Crystals that contain nitrogen and their calculated elastic constant C44 and shear modulus

Calculations with MACE-MPA-0 in MACE supply the elastic constant C44 and shear modulus of the 18 crystals that contain nitrogen shown below.

```
crystal        structure  C44 (GPa)  shear modulus (GPa)
Ti4NbN5           I4/mmm        107                  146
TaCrWN3             P3m1         90                  121
Hf3NbN4           P4/mmm         87                  120
YAlN2             P4/mmm        112                  111
GaN          zinc blende        150                   98
GaB2PN2            I-4m2        122                   91
ZrTiWN3             P3m1        123                   82
Ti3W3C2N4           P3m1         95                   81
TaNbCN               P-6         82                   77
TaNb2VN4            R-3m        100                   67
Zr3N4              Fd-3m         80                   61
V2InN           P6_3/mmc         34                   51
AlGa2BAs2N2         P3m1         33                   36
AlIn3SbN3            R3m         35                   33
Li2Pd3SN8           R-3m         36                   30
Al2Ga3As4N           R3m         26                   22
AlSbAsN             P3m1         17                   18
EuSnN2              P3m1          6                    6
```

Of the crystals in the table, GaN has the highest elastic constant C44, at 150 GPa, and EuSnN2 the lowest, at 6 GPa. A tendency is apparent: the elastic constant C44 is mostly higher in those crystals where the shear modulus is higher. The tendency does not hold for TaCrWN3 and ZrTiWN3. With a shear modulus of 121 GPa, TaCrWN3 lies above ZrTiWN3 at 82 GPa, yet the elastic constant C44 of TaCrWN3 is lower, with 90 GPa against 123 GPa. Another departure concerns Ti4NbN5 and GaN. Although Ti4NbN5 possesses the higher shear modulus of the two, 146 GPa as opposed to 98 GPa, its elastic constant C44 of 107 GPa is lower than that of GaN, which is 150 GPa.